Tabulated mean nearest-neighbour distance, surface energy and electron affinity of films that contain titanium

The table below lists the mean nearest-neighbour distance, surface energy and electron affinity of 12 films that contain titanium, calculated with PBEsol in Quantum ESPRESSO 7.5.

| crystal | crystal structure | film | mean nearest-neighbour distance (Å) | surface energy (J/m²) | electron affinity (eV) |
|---|---|---|---|---|---|
| HfTiO4(100) | C2 | 4.8 Å | 1.86 | 0.8 | 4.10 |
| TiO2(010) | Pnma | 5.6 Å | 1.81 | 0.3 | 4.35 |
| ZrTiO4(001) | I4_1/a | 7.8 Å | 1.88 | 1.1 | 4.30 |
| MgTiIn2N4(11-20) | P-6m2 | 7.0 Å | 2.01 | 1.3 | 3.89 |
| TiNiSi(110) | half-Heusler | 9.8 Å | 2.33 | 2.6 | 4.15 |
| TiSiO4(100) | C2/m | 4.4 Å | 1.79 | 1.3 | 4.25 |
| TiZnO3(11-20) | R-3 | 5.1 Å | 1.88 | 1.1 | 4.06 |
| Ti2N2O(010) | Cmc2_1 | 6.0 Å | 1.80 | 1.4 | 2.66 |
| TiSiC2(11-20) | P3m1 | 4.9 Å | 1.87 | 2.2 | 3.87 |
| TiSiGeC(11-20) | P3m1 | 3.6 Å | 1.99 | 1.2 | 3.29 |
| Li2TiF6(001) | P4_2/mnm | 8.9 Å | 1.88 | 0.2 | 3.64 |
| SrCaTi2O6(100) | I-42m | 5.4 Å | 1.94 | 0.9 | 2.39 |

Within this set, the electron affinity does not follow the mean nearest-neighbour distance in any clear way.